# Ionisation energy and band gap of films with (100) faces

Using VASP with BLYP, we computed the ionisation energy and band gap of 6 films with (100) faces. The results are listed in the table. Before these calculations, all structures had been relaxed with PBEsol.

| crystal | crystal structure | film | ionisation energy (eV) | band gap (eV) |
|---|---|---|---|---|
| BaIF(100) | P4/nmm | 6.9 Å | 4.556 | 3.1 |
| K2PtH4(100) | I4/mmm | 14.2 Å | 4.737 | 2.6 |
| LiGaSeS(100) | Pmn2_1 | 9.7 Å | 5.549 | 1.9 |
| HfO2(100) | – | 7 Å, O at the surface | 5.594 | 3.6 |
| LiGaS2(100) | Pna2_1 | 16.4 Å | 5.810 | 2.4 |
| ZrTiO4(100) | I-4m2 | 7.8 Å | 6.628 | 3.0 |

I looked for a link between band gap and ionisation energy but found none that was clear in these data. The highest ionisation energy in the table was found for ZrTiO4(100), at 6.628 eV, while the lowest ionisation energy was that of BaIF(100), at 4.556 eV.